# Crystals that contain ruthenium: minimum optical phonon frequency and elastic constant C11

The table below lists the minimum optical phonon frequency and elastic constant C11 of 13 crystals that contain ruthenium, all calculated with PET-OMat-S in UPET 0.3.1.

| crystal | structure | min. optical phonon at Γ (cm⁻¹) | C11 (GPa) |
|---|---|---|---|
| MnRu3 | R-3m | -198 | 312 |
| TiRuPb2O6 | P4/mmm | -102 | 255 |
| Co3Ni3RuGe | R3 | 57 | 210 |
| Co2IrRuSi8 | R3m | 63 | 208 |
| TiCuRu2 | P4/mmm | 78 | 337 |
| Ru3WGe4 | R3 | 82 | 284 |
| Co2NiRu3 | P-3m1 | 93 | 363 |
| Sc5RuN6 | P-3m1 | 98 | 333 |
| TaNbRu6 | P4/mmm | 101 | 352 |
| NiAgRu2 | I4/mmm | 102 | 279 |
| CoRu2Mo | P-6m2 | 104 | 372 |
| Ti2Al3PtRu4 | R3m | 109 | 344 |
| TaRu | P4/mmm | 143 | 361 |

The elastic constant C11 and the minimum optical phonon frequency go roughly hand in hand: a higher elastic constant C11 usually comes with a higher minimum optical phonon frequency. TiCuRu2 and NiAgRu2 go against this trend. TiCuRu2 has the higher elastic constant C11 of the two (337 GPa against 279 GPa), yet its minimum optical phonon frequency, 78 cm⁻¹, is lower than that of NiAgRu2, 102 cm⁻¹. One more exception involves MnRu3 and Co2IrRuSi8. If we compare the two, the elastic constant C11 of MnRu3 is higher, 312 GPa against 208 GPa. Its minimum optical phonon frequency, however, is lower: -198 cm⁻¹ for MnRu3 and 63 cm⁻¹ for Co2IrRuSi8. The highest minimum optical phonon frequency in the table belongs to TaRu (143 cm⁻¹), the lowest to MnRu3 (-198 cm⁻¹).

The phonon frequencies are collected in the table. Following common practice, an imaginary frequency is written with a negative sign, and its presence means that this form of the structure is not stable.